The table below lists the maximum shift of a host atom, outward shift of the neighbours and defect formation energy of 12 point defects in crystals that contain phosphorus, which I calculated with PBE in the unnamed code.

| crystal | crystal structure | defect | max. shift of a host atom (Å) | mean outward shift of neighbours (Å) | defect formation energy (eV) |
|---|---|---|---|---|---|
| MnNiP | P-62m | Mn vacancy, cell of 26 atoms | 0.05 | -0.013 | 0.6 |
| NbP | I4_1md | P-on-Nb antisite, cell of 36 atoms | 0.06 | 0.011 | 6.2 |
| Ga2In3As2P3 | Cm | P-on-As antisite (site 1 of 2), cell of 30 atoms | 0.07 | -0.067 | -0.1 |
| Ga3AsP2 | P3m1 | As-on-P antisite (site 1 of 2), cell of 24 atoms | 0.08 | 0.058 | 0.2 |
| Cs4PBr | R-3m | Br vacancy, cell of 23 atoms | 0.11 | 0.087 | 3.8 |
| Ga5InAsP5 | P3m1 | As-on-In antisite, cell of 48 atoms | 0.13 | 0.009 | 1.5 |
| CaZnPI | R3m | Ca-on-Zn antisite, cell of 28 atoms | 0.14 | 0.049 | -2.3 |
| In4SbAs2P | Amm2 | Sb-on-P antisite, cell of 32 atoms | 0.20 | 0.193 | 0.2 |
| NbPS | Immm | P vacancy, cell of 29 atoms | 0.27 | -0.012 | 1.4 |
| Li3PSe2S2 | P-42_1m | Li-on-Se antisite, cell of 32 atoms | 0.59 | -0.031 | 0.8 |
| In4As2PN | Cm | N vacancy, cell of 31 atoms | 0.64 | 0.132 | 0.1 |
| MgCdPI | P3m1 | P-on-I antisite, −1% biaxial strain in the (0001) plane, cell of 36 atoms | 1.20 | -0.546 | 1.3 |

The lowest defect formation energy belonged to the Ca-on-Zn antisite in CaZnPI (-2.3 eV) and the highest defect formation energy to the P-on-Nb antisite in NbP (6.2 eV). The outward shift of the neighbours did not follow the defect formation energy in any clear way here. These were neutral defects, and the energies assumed atoms exchanged with the pure elements.